# Calculated band gap and density of crystals of space group P1

For 9 crystals of space group P1, the band gap and density were calculated with PBE, using VASP 6.6.1, and are collected in the table below. Of the listed quantities, the mean atomic mass is the one that does not depend on the calculations, since the formula determines it.

| crystal | band gap (eV) | mean atomic mass (u) | density (g/cm³) |
|---|---|---|---|
| K2NaBCl6 | 4.85 | 32.47 | 1.923 |
| BeSn2S3 | 1.02 | 57.10 | 3.379 |
| Ga2SnSe3 | 0.54 | 82.51 | 5.449 |
| HfSi3 | 0.15 | 65.69 | 6.456 |
| AlInTl2B4Sb4P4 | 0.06 | 75.30 | 5.360 |
| Nb2BeCuAg12 | 0.00 | 97.05 | 9.379 |
| Rh3Os5 | 0.00 | 157.49 | 18.428 |
| In5Bi7Te5Se7 | 0.00 | 134.49 | 7.086 |
| PbB4 | 0.00 | 50.09 | 5.312 |

As a tendency, a larger band gap goes with a lower density. A few crystals may depart from it. Not every pair follows the tendency. HfSi3 has the larger band gap (0.15 eV, compared with 0.00 eV for PbB4), yet its density is higher (6.456 g/cm³, compared with 5.312 g/cm³). A mean band gap of 1.64 eV is found for the 3 crystals that contain boron, against 0.29 eV for the remaining ones.

Measured band gaps are usually larger than those obtained with PBE.